Calculated density of states near the Fermi level and formation energy for crystals that contain tantalum

Below you'll find density of states near the Fermi level and formation energy for 12 crystals that contain tantalum. These are calculated values. I used VASP with PBEsol.

| crystal | structure | DOS within 0.2 eV of the Fermi level (states/eV per atom) | formation energy (eV/atom) |
|---|---|---|---|
| TiTaVN3 | P-6 | 0.256 | −1.353 |
| Hf2Ta3C5 | Immm | 0.296 | −0.843 |
| TaWMoP3 | R3 | 0.482 | −0.741 |
| TaAlOs2 | Heusler | 0.052 | −0.535 |
| Ta4AlInC2 | P-6m2 | 0.385 | −0.510 |
| TiTa2Cr2C5 | I4/mmm | 0.542 | −0.345 |
| TiTaW2Mo4 | P4/mmm | 0.571 | −0.143 |
| Ta3Mo5 | Pmmm | 0.537 | −0.119 |
| ScTaCd2As2 | F222 | 0.763 | −0.114 |
| TaNbW4 | F-43m | 1.035 | 0.104 |
| TaNb2 | cubic Laves | 0.780 | 0.123 |
| Ta4GeC3 | P-43m | 0.370 | 0.166 |

The highest formation energy in the table belongs to Ta4GeC3 (0.166 eV/atom). The lowest belongs to TiTaVN3 (−1.353 eV/atom). Formation energy and density of states near the Fermi level tend to go together. Where the formation energy is higher, the density of states near the Fermi level is usually higher too. TiTaW2Mo4 and Ta4GeC3 are a counterexample. With 0.166 eV/atom against −0.143 eV/atom, Ta4GeC3 has the higher formation energy. But its density of states near the Fermi level is lower: 0.370 states/eV per atom, against 0.571 states/eV per atom for TiTaW2Mo4.